The table lists 9 point defects in crystals that contain yttrium. For each one it gives the gap between filled and empty levels and maximum atomic spin moment. All values were calculated with PBE in CP2K. Structure relaxation was a separate step. It used another method, PBEsol.

```json
[
  {"crystal": "LaYNb2O8", "crystal structure": "C2", "defect": "Re-doped, cell of 24 atoms", "gap between filled and empty levels (eV)": 0.6, "max. spin moment of an atom (μB)": 1.54},
  {"crystal": "YInO3", "crystal structure": "R3c", "defect": "12.5% Ce", "gap between filled and empty levels (eV)": 1.5, "max. spin moment of an atom (μB)": 1.03},
  {"crystal": "Cs2YAgCl6", "crystal structure": "Fm-3m", "defect": "Te-doped, cell of 30 atoms", "gap between filled and empty levels (eV)": 0.4, "max. spin moment of an atom (μB)": 0.90},
  {"crystal": "RbYSO", "crystal structure": "Pmm2", "defect": "P-doped, cell of 32 atoms", "gap between filled and empty levels (eV)": 0.7, "max. spin moment of an atom (μB)": 0.77},
  {"crystal": "CaY2Te2Se2", "crystal structure": "P2/m", "defect": "As-doped, cell of 28 atoms", "gap between filled and empty levels (eV)": 0.2, "max. spin moment of an atom (μB)": 0.63},
  {"crystal": "Y2TeO6", "crystal structure": "R-3", "defect": "Y vacancy, cell of 35 atoms", "gap between filled and empty levels (eV)": 0.3, "max. spin moment of an atom (μB)": 0.61},
  {"crystal": "LaYTa2O8", "crystal structure": "P2", "defect": "Ta interstitial, cell of 25 atoms", "gap between filled and empty levels (eV)": 0.2, "max. spin moment of an atom (μB)": 0.54},
  {"crystal": "Y2TaNbO8", "crystal structure": "C2", "defect": "Nb interstitial, cell of 25 atoms", "gap between filled and empty levels (eV)": 0.2, "max. spin moment of an atom (μB)": 0.51},
  {"crystal": "YIn2N3", "crystal structure": "P-3m1", "defect": "Y vacancy, cell of 23 atoms", "gap between filled and empty levels (eV)": 0.0, "max. spin moment of an atom (μB)": 0.38}
]
```

Compare the maximum atomic spin moment and gap between filled and empty levels columns. Mostly, where the maximum atomic spin moment is larger, the gap between filled and empty levels is larger too. Not all crystals follow it. Re-doped LaYNb2O8 has a larger maximum atomic spin moment than YInO3 with 12.5% Ce, 1.54 μB versus 1.03 μB. Its gap between filled and empty levels, however, is smaller: 0.6 eV versus 1.5 eV. The Y vacancy in YIn2N3 has the smallest gap between filled and empty levels of all entries. YInO3 with 12.5% Ce has the largest gap between filled and empty levels.